**Table of band gap and effective hole mass for crystals of space group Cm**

We computed the band gap and effective hole mass of 13 crystals of space group Cm with PBEsol in VASP. The values are listed below. Before these calculations, the structures were relaxed with a different method, PBE. No calculation is needed for the mean atomic mass, which follows from the formula.

```
crystal	band gap (eV)	mean atomic mass (u)	hole mass (mₑ)
MgZn3Cd2O6	0.47	45.10	0.348
Zn2GaIn3O8	0.71	48.07	0.761
Si2SnC3	0.83	35.15	0.440
Cs5AgSe2S	0.84	106.94	2.211
K4Na2Al2As3P	1.05	42.67	2.260
Mg3Zn5Te8	1.28	88.79	0.284
Al2Ga3InN6	1.61	38.50	0.586
YAlGa4N6	1.94	39.90	1.487
Sc3GaB2N6	2.30	25.85	1.252
Na4SiGeO6	3.18	24.06	3.810
Ba3PbS2O10	3.39	52.71	2.331
BaPbSO5	3.41	57.07	2.435
BaPb3S2O10	3.42	61.44	2.486
```

Looking down the table, one sees that the band gap mostly follows the effective hole mass: crystals with a larger effective hole mass usually have a larger band gap. The trend does not hold for Zn2GaIn3O8 and Mg3Zn5Te8. Although Zn2GaIn3O8 has the larger effective hole mass of the two (0.761 mₑ against 0.284 mₑ), its band gap is smaller than that of Mg3Zn5Te8 (0.71 eV against 1.28 eV). Among the crystals in the table, Na4SiGeO6 has the largest effective hole mass (3.810 mₑ) and Mg3Zn5Te8 has the smallest effective hole mass (0.284 mₑ).

The calculations do not establish that every crystal listed can be made, and some of them exist only on paper.